## Basal-plane Drude plasma energy and density of states near the Fermi level computed for crystals that contain carbon

For 13 crystals that contain carbon I have put together the basal-plane Drude plasma energy and density of states near the Fermi level below. None of these numbers are measured. They come from PBE calculations run in VASP.

| crystal | structure | basal-plane Drude plasma energy (eV) | DOS within 0.2 eV of the Fermi level (states/eV per atom) |
|---|---|---|---|
| ZrHfC2 | R-3m | 3.29 | 0.15 |
| NbAlC2 | P3m1 | 2.31 | 0.15 |
| Hf2TiC2N | P3m1 | 5.21 | 0.22 |
| Zr2CrCN2 | P-3m1 | 4.81 | 0.27 |
| WSi2C3 | P3m1 | 3.16 | 0.27 |
| ZrNbC2 | R-3m | 5.33 | 0.32 |
| Zr2NbCN2 | P-3m1 | 5.81 | 0.33 |
| HfTi2CN2 | P3m1 | 5.84 | 0.37 |
| ZrNb2CN2 | P-3m1 | 7.20 | 0.38 |
| TiMoC | P3m1 | 2.11 | 0.62 |
| NbRuCN | P3m1 | 4.76 | 0.64 |
| NbSiC2 | P-4m2 | 4.90 | 0.67 |
| TiCrC | P3m1 | 2.88 | 0.85 |

The density of states near the Fermi level does not follow the basal-plane Drude plasma energy in any obvious way in this set. ZrNb2CN2 has the highest basal-plane Drude plasma energy in the table, at 7.20 eV. The lowest basal-plane Drude plasma energy belongs to TiMoC, at 2.11 eV. The 6 crystals that contain nitrogen have a mean basal-plane Drude plasma energy of 5.60 eV, the others one of 3.43 eV.